Listed below are 12 sheets that contain selenium with their effective hole mass and energy above the bulk. These are calculated values, obtained with PBE+D3(BJ) in VASP 6.6.1.

```
crystal              form  hole mass (mₑ)  energy above the bulk (J/m²)
WMoSe3S          4 layers            1.04                          0.60
In6Te3Se2S   single layer            0.59                          0.50
WMo2Se4S2    single layer            0.58                          0.55
Bi3SbTe5Se   single layer            0.44                          0.44
TiPt2Se4S2       2 layers            0.41                          0.57
ZnCd3Se4         3 layers            0.41                          0.51
Zr2Se3S3         2 layers            0.24                          0.41
BiSb5Te6Se3  single layer            0.23                          0.43
Hf3Se2S4         2 layers            0.21                          0.42
Zr2Hf2Se3S5      2 layers            0.20                          0.43
ZrHf2Se4S2   single layer            0.18                          0.42
ZrHf3Se8     single layer            0.17                          0.44
```

In the table, WMoSe3S has the highest energy above the bulk and Zr2Se3S3 the lowest energy above the bulk, with values of 0.60 J/m² and 0.41 J/m² respectively. The energy above the bulk and the effective hole mass tend to rise together: crystals with a higher energy above the bulk mostly show a larger effective hole mass. An exception can be seen in ZrHf3Se8, whose energy above the bulk (0.44 J/m²) is higher than that of Zr2Se3S3 (0.41 J/m²), while its effective hole mass (0.17 mₑ) is smaller than that of Zr2Se3S3 (0.24 mₑ). The 4 crystals that contain zirconium have a mean energy above the bulk of 0.42 J/m², the others one of 0.50 J/m².